# Films with (100) faces: band gap and mean nearest-neighbour distance

Below are the band gap and mean nearest-neighbour distance of 8 films with (100) faces, as calculated using r2SCAN in GPAW.

\begin{tabular}{lrrrr}
\hline
crystal & crystal structure & film & band gap (eV) & mean nearest-neighbour distance (Å) \\
\hline
ScTaO4(100) & I-4m2 & 5.9 Å & 2.693 & 1.93 \\
Al2BAsP2(100) & Imm2 & 7.3 Å & 1.268 & 2.11 \\
Cd3Se2S(100) & I-4m2 & 4.3 Å & 2.264 & 2.52 \\
RuB2(100) & Pmmn & 4.3 Å & 0.000 & 1.86 \\
InCl(100) & Cmcm & 8.6 Å & 1.952 & 2.81 \\
AlIn2As3(100) & I-4m2 & 8.4 Å & 1.365 & 2.54 \\
YRh2Si2(100) & I4/mmm & 6.0 Å & 0.000 & 2.49 \\
HfO2(100) & P4\_2/nmc & 8.8 Å & 3.726 & 2.05 \\
\hline
\end{tabular}

Cd3Se2S(100) and YRh2Si2(100) have nearly the same mean nearest-neighbour distance (2.52 Å and 2.49 Å) but clearly different band gaps (2.264 eV and 0.000 eV). For this set of crystals, knowing the mean nearest-neighbour distance gives little guide to the band gap.